For 9 gallium-doped crystals, substitution energy and density of states near the Fermi level were calculated with LDA using CP2K 2026.2. The results are listed below.

| crystal | crystal structure | defect | substitution energy (eV) | DOS within 0.4 eV of the Fermi level (states/eV per atom) |
|---|---|---|---|---|
| SiGe3Sn2 | P3m1 | Ga-doped, cell of 24 atoms | -0.131 | 0.139 |
| Ge4SnC | P3m1 | Ga-doped, cell of 24 atoms | -0.794 | 0.146 |
| Ge | Ia-3 | Ga-doped, cell of 32 atoms | -0.071 | 0.170 |
| SiSn2C | P-4m2 | Ga-doped, cell of 32 atoms | -0.231 | 0.177 |
| NaAlSi | P4/nmm | Ga-doped, cell of 24 atoms | 0.023 | 0.180 |
| Mg4InSb | R-3m | Ga-doped, cell of 24 atoms | 0.377 | 0.217 |
| TiSnSe4 | P2/m | Ga-doped, cell of 24 atoms | 0.082 | 0.374 |
| GeSb2Te4 | R-3m | Ga-doped, cell of 28 atoms | -0.340 | 0.465 |
| PbO2 | Pnma | Ga-doped, cell of 24 atoms | -0.145 | 0.584 |

At the top of the density of states near the Fermi level range is Ga-doped PbO2 with 0.584 states/eV per atom. At the bottom is Ga-doped SiGe3Sn2 with 0.139 states/eV per atom. Knowing substitution energy gives no clear indication of density of states near the Fermi level for these crystals. The 3 entries that contain silicon have an average density of states near the Fermi level of 0.165 states/eV per atom, compared with 0.326 states/eV per atom for all other entries. Energies are for neutral defects, referenced to the pure elements as the source and sink of atoms.